Calculated shear modulus, density and bulk modulus of crystals that contain sulfur

The table below collects the shear modulus, density and bulk modulus of 8 crystals that contain sulfur, all of them calculated with PBE in GPAW 26.7.0.

| crystal | structure | shear modulus (GPa) | density (g/cm³) | bulk modulus (GPa) |
|---|---|---|---|---|
| Si2Te3S | C2 | 11 | 4.0 | 15 |
| Si2SeS3 | C2 | 17 | 2.6 | 23 |
| Li2Al2Se3S | Pm | 16 | 3.0 | 32 |
| Cd4Te2SeS | Pm | 14 | 5.4 | 41 |
| Cd2HgS3 | P3m1 | 17 | 5.5 | 53 |
| Zn3TeSeS | P3m1 | 27 | 5.0 | 55 |
| Zr3Te2S | R32 | 59 | 7.0 | 102 |
| Zr2SN2 | P6_3/mmc | 73 | 5.5 | 161 |

The bulk modulus broadly follows the density, so that crystals whose density is higher tend to have a bulk modulus that is higher too. Compare Si2Te3S and Si2SeS3. Although the density of Si2Te3S is higher (4.0 g/cm³ against 2.6 g/cm³), its bulk modulus (15 GPa) is lower than the 23 GPa of Si2SeS3. The highest density in the table belongs to Zr3Te2S and the lowest to Si2SeS3, the two values being 7.0 g/cm³ and 2.6 g/cm³. Among the 4 crystals that contain selenium, the density is 4.0 g/cm³ on average, while the remaining crystals give a mean of 5.5 g/cm³.